Below are the formation energy, maximum zone-centre phonon frequency without LO shift and minimum optical phonon frequency of 8 crystals that contain tin. All values were calculated with PBE+D3(BJ) in SIESTA 5.4.2.

| crystal | formation energy (eV/atom) | max. phonon at Γ, no LO shift (cm⁻¹) | min. optical phonon at Γ (cm⁻¹) |
|---|---|---|---|
| KAgSnF6 (F-43m) | -2.2571 | 512.3 | -84.3 |
| ZnSn3O4 (Pmm2) | -1.2440 | 517.1 | 57.2 |
| SiSnC2 (P6_3mc) | 0.4225 | 877.6 | 84.8 |
| ZnSnN2 (R-3m) | -0.0380 | 539.8 | 97.0 |
| Mg3SnO4 (Cmmm) | -2.2227 | 550.1 | 104.3 |
| MgSnN2 (R3m) | -0.4295 | 644.1 | 109.0 |
| MgSnN2 (P3m1) | -0.4383 | 641.6 | 122.8 |
| Si3SnC4 (Pmm2) | 0.0520 | 856.9 | 168.8 |

SiSnC2 has the highest formation energy in the table, 0.4225 eV/atom, and KAgSnF6 has the lowest, -2.2571 eV/atom. Crystals with a higher maximum zone-centre phonon frequency without LO shift mostly have a higher formation energy as well. MgSnN2 (P3m1) and ZnSnN2 break the pattern. The maximum zone-centre phonon frequency without LO shift is 641.6 cm⁻¹ for MgSnN2 (P3m1) and 539.8 cm⁻¹ for ZnSnN2, yet the formation energy of MgSnN2 (P3m1), -0.4383 eV/atom, is lower than the -0.0380 eV/atom of ZnSnN2. ZnSnN2 and Mg3SnO4 have nearly the same maximum zone-centre phonon frequency without LO shift (539.8 cm⁻¹ and 550.1 cm⁻¹) but clearly different formation energies (-0.0380 eV/atom and -2.2227 eV/atom). The table reports imaginary phonon frequencies with a minus sign. A structure with such a frequency is not stable in this form.